Each row of the table belongs to one of 9 films that contain nickel and gives work function, surface energy and mean nearest-neighbour distance, calculated with PBEsol in SIESTA.

| crystal | crystal structure | film | work function (eV) | surface energy (J/m²) | mean nearest-neighbour distance (Å) |
|---|---|---|---|---|---|
| CoNiAs2(11-20) | P-3m1 | 3.6 Å | 4.8 | 1.0 | 2.3131 |
| NiPdBi2(11-20) | P-3m1 | 6.4 Å | 4.3 | 1.0 | 2.6760 |
| NiAs2(001) | Pnnm | 8.9 Å | 4.7 | 1.4 | 2.2865 |
| CoNiSi4(100) | C2/m | 6.2 Å | 4.9 | 1.6 | 2.2791 |
| Al3NiCu(11-20) | P3m1 | 8.1 Å | 4.5 | 1.7 | 2.4110 |
| Zn3Ni2Cu(110) | P4/mmm | 3.8 Å | 3.9 | 2.2 | 2.4261 |
| NiCu(11-20) | R-3m | 4.9 Å | 4.4 | 2.8 | 2.3929 |
| Co4Ni(100) | C2/m | 10.6 Å | 4.3 | 3.2 | 2.3878 |
| VNi2(001) | Immm | 18.8 Å | 4.4 | 3.4 | 2.4754 |

With 4.9 eV, CoNiSi4(100) has the largest work function in the table, while Zn3Ni2Cu(110) has the smallest, 3.9 eV. Crystals with a larger mean nearest-neighbour distance mostly have a smaller work function, though not without exceptions.

Against the trend, the work function of Al3NiCu(11-20) (4.5 eV) is larger than that of Co4Ni(100) (4.3 eV), even though the mean nearest-neighbour distance of Al3NiCu(11-20) is larger, 2.4110 Å against 2.3878 Å. A mean work function of 4.3 eV belongs to the 3 crystals that contain copper. For the remaining crystals it is 4.6 eV.